Debye temperature and elastic constant C33 across crystals that contain silicon

Table of Debye temperature and elastic constant C33 for 11 crystals that contain silicon. The calculations were done in tblite 0.8.0 with GFN1-xTB.

```
crystal,structure,elastic Debye temperature (K),C33 (GPa)
SiSn,P-3m1,207.12,118.67
SiGeSn2,P-4m2,196.84,84.05
Si3Ge3SnC,R3m,302.27,138.01
SiC5,P-3m1,1534.96,894.41
SiC,P-6m2,950.21,447.41
Si7Sn,P-4m2,430.64,122.35
Si3Ge3SnC,P3m1,334.59,138.34
Si5Sn3,P-4m2,298.83,101.99
TiSi3C4,P-4m2,754.18,259.04
Si5PbC6,P31m,709.78,423.26
Si2GeSn3,I-4m2,233.29,78.70
```

On the whole, crystals with a higher elastic constant C33 also have a higher Debye temperature, though not every pair follows this. SiSn and Si5Sn3 don't fit this. The elastic constant C33 of SiSn is higher (118.67 GPa vs. 101.99 GPa), but its Debye temperature of 207.12 K is lower than the 298.83 K of Si5Sn3. The Debye temperature of SiC5 is highest in the table at 1534.96 K, while that of SiGeSn2 is lowest at 196.84 K.